This table collects distance to the site's neighbours and maximum atomic spin moment for 9 point defects in crystals that contain silicon, each calculated with PBEsol in VASP.

```json
[
  {"crystal": "NbNiSi", "crystal structure": "half-Heusler", "defect": "Fe-doped, cell of 24 atoms", "mean distance to neighbours (Å)": 2.4025, "max. spin moment of an atom (μB)": 2.825},
  {"crystal": "TiSi5N8", "crystal structure": "Pm", "defect": "C-doped, cell of 28 atoms", "mean distance to neighbours (Å)": 1.8644, "max. spin moment of an atom (μB)": 0.315},
  {"crystal": "In2SiGeO7", "crystal structure": "Cm", "defect": "16.7% Mg", "mean distance to neighbours (Å)": 2.1088, "max. spin moment of an atom (μB)": 0.248},
  {"crystal": "LuNbSi2O8", "crystal structure": "I-4m2", "defect": "B-doped, cell of 36 atoms", "mean distance to neighbours (Å)": 1.5064, "max. spin moment of an atom (μB)": 0.162},
  {"crystal": "TiSiO4", "crystal structure": "P2", "defect": "Ga-doped, cell of 36 atoms", "mean distance to neighbours (Å)": 1.8229, "max. spin moment of an atom (μB)": 0.137},
  {"crystal": "MnCo2Si", "crystal structure": "Heusler", "defect": "Zn-doped, cell of 32 atoms", "mean distance to neighbours (Å)": 2.4671, "max. spin moment of an atom (μB)": 2.895},
  {"crystal": "SiC", "crystal structure": "wurtzite", "defect": "V-doped, cell of 36 atoms", "mean distance to neighbours (Å)": 1.9604, "max. spin moment of an atom (μB)": 0.883},
  {"crystal": "Mg2SiSnN4", "crystal structure": "C2", "defect": "Ga-doped, cell of 32 atoms", "mean distance to neighbours (Å)": 1.9394, "max. spin moment of an atom (μB)": 0.140},
  {"crystal": "Si", "crystal structure": "I4_1/amd", "defect": "Mn-doped, cell of 32 atoms", "mean distance to neighbours (Å)": 2.4541, "max. spin moment of an atom (μB)": 2.355}
]
```

Maximum atomic spin moment ranges from 0.137 μB for Ga-doped TiSiO4 up to 2.895 μB for Zn-doped MnCo2Si. On the whole, maximum atomic spin moment follows distance to the site's neighbours: where the distance to the site's neighbours is larger, the maximum atomic spin moment tends to be larger. In2SiGeO7 with 16.7% Mg and C-doped TiSi5N8 go against this: In2SiGeO7 with 16.7% Mg has the larger distance to the site's neighbours of the two (2.1088 Å against 1.8644 Å), yet its maximum atomic spin moment is smaller, 0.248 μB against 0.315 μB.